The formation energy, lattice thermal conductivity at 300 K, estimated Vickers hardness and linear thermal expansion coefficient at 300 K of 8 crystals of space group I-4m2 were calculated with UPET at the PET-OMAD-S level and are collected in the table.

| crystal | formation energy (eV/atom) | lattice thermal conductivity at 300 K (W/(m K)) | estimated Vickers hardness (GPa) | linear thermal expansion at 300 K (×10⁻⁶/K) |
|---|---|---|---|---|
| Al2InSbAs2 | -0.232 | 18.3 | 4 | 5.01 |
| AlIn2P3 | -0.313 | 29.2 | 5 | 3.77 |
| In2BP3 | 0.041 | 13.4 | 6 | 4.88 |
| AlGa2P3 | -0.456 | 42.8 | 7 | 4.16 |
| Al2InN3 | -0.940 | 84.4 | 13 | 3.63 |
| AlGa2N3 | -0.895 | 103.6 | 16 | 3.85 |
| Al2GaN3 | -1.183 | 110.0 | 16 | 3.50 |
| B3AsN2 | -0.336 | 109.0 | 32 | 3.42 |

Crystals with a larger linear thermal expansion coefficient at 300 K tend to have a lower lattice thermal conductivity at 300 K. One exception is Al2InSbAs2, whose linear thermal expansion coefficient at 300 K of 5.01 ×10⁻⁶/K is larger than the 4.88 ×10⁻⁶/K of In2BP3, whilst its lattice thermal conductivity at 300 K, 18.3 W/(m K), is higher than 13.4 W/(m K). Al2InSbAs2 has the largest linear thermal expansion coefficient at 300 K in the table (5.01 ×10⁻⁶/K), and B3AsN2 the smallest linear thermal expansion coefficient at 300 K (3.42 ×10⁻⁶/K).